Calculations with PBEsol in GPAW 26.7.0 supply the mean nearest-neighbour distance and density of states near the Fermi level of the 9 films with (001) faces that contain germanium gathered in the following table.

| crystal | crystal structure | film | mean nearest-neighbour distance (Å) | DOS within 0.2 eV of the Fermi level (states/eV per atom) |
|---|---|---|---|---|
| ZrGe(001) | rock salt | 21.6 Å | 2.68 | 0.208 |
| CoNiSiGe(001) | P2_1/m | 17.5 Å | 2.28 | 0.454 |
| HfTa2Si4Ge2(001) | C222 | 6.7 Å | 2.64 | 0.870 |
| Ge3Sn4(001) | C2/m | 12.1 Å | 2.81 | 0.427 |
| Ta3Si4Ge2(001) | – | 13 Å, Si at the surface | 2.56 | 0.610 |
| Ta3Si5Ge(001) | C2 | 13.2 Å | 2.58 | 0.643 |
| Ti2WGe6(001) | C222 | 13.4 Å | 2.60 | 0.634 |
| PtGe2(001) | Pnnm | 5.8 Å | 2.43 | 0.507 |
| Pt2SiGe(001) | P2_1/c | 3.7 Å | 2.45 | 0.570 |

In this table the density of states near the Fermi level and the mean nearest-neighbour distance show no clear relation.